This brief covers 8 crystals of space group F-43m. The formation energy, volume per atom and density in the table come from my SevenNet-l3i5 calculations in SevenNet.

```
crystal     formation energy (eV/atom)  volume per atom (Å³)  density (g/cm³)
Na2InPb                          −0.16                  28.2             5.41
ZnSO4                            −1.35                  20.1             2.22
MgZrRuSn                         −0.18                  19.2             7.23
Cr4AlCuS8                        −0.79                  17.7             3.72
BaSrZrTiO6                       −3.16                  13.8             5.52
ZrNi4Ag                          −0.37                  13.3             9.01
KLaHfTiO6                        −3.10                  13.1             6.35
ZrZnNi4                          −0.42                  13.0             8.35
```

Crystals with a higher density mostly have a smaller volume per atom, though not in every case. I note an exception in MgZrRuSn and BaSrZrTiO6. The density is 7.23 g/cm³ for MgZrRuSn and 5.52 g/cm³ for BaSrZrTiO6, and the volume per atom is 19.2 Å³ and 13.8 Å³, so the volume per atom of MgZrRuSn is larger. Why is MgZrRuSn denser than BaSrZrTiO6 when its volume per atom is larger? Its mean atomic mass is 83.83 u, against 46.00 u for BaSrZrTiO6, and that higher mass is enough to outweigh the larger volume. For the 4 entries that contain zirconium, the mean density comes to 7.53 g/cm³. For the others it is 4.42 g/cm³.